Computed electron affinity and minimum direct gap for films with (110) faces

For 9 films with (110) faces I have computed the electron affinity and minimum direct gap with rSCAN, using GPAW. The results are collected in the table below. The geometries come from an earlier relaxation with r2SCAN.

| crystal | crystal structure | film | electron affinity (eV) | minimum direct gap (eV) |
|---|---|---|---|---|
| HgSe(110) | zinc blende | 8.7 Å | 4.75 | 0.9 |
| Al3As2N(110) | – | 12 Å, N at the surface | 4.56 | 0.2 |
| GaP(110) | zinc blende | 9.7 Å | 4.38 | 1.9 |
| Al3As2P(110) | – | 12 Å, P at the surface | 4.33 | 1.9 |
| Al3SbAs2(110) | – | 12 Å, Sb at the surface | 4.28 | 1.2 |
| AgGaS2(110) | I-42d | 12.0 Å | 4.26 | 2.0 |
| AlAs(110) | zinc blende | 8.1 Å | 4.20 | 2.0 |
| SnC(110) | zinc blende | 8.9 Å, H-capped | 2.63 | 2.1 |
| NaLiSiH6(110) | F-43m | 5.0 Å | 2.56 | 2.7 |

The largest electron affinity in the table belongs to HgSe(110) and the smallest to NaLiSiH6(110). I find that electron affinity and minimum direct gap tend to move in opposite directions: where the electron affinity is larger, the minimum direct gap is usually smaller. Consider GaP(110) and Al3SbAs2(110). The electron affinity is 4.38 eV for GaP(110) and 4.28 eV for Al3SbAs2(110), so GaP(110) has the larger electron affinity. Its minimum direct gap, however, is larger: 1.9 eV, as against 1.2 eV.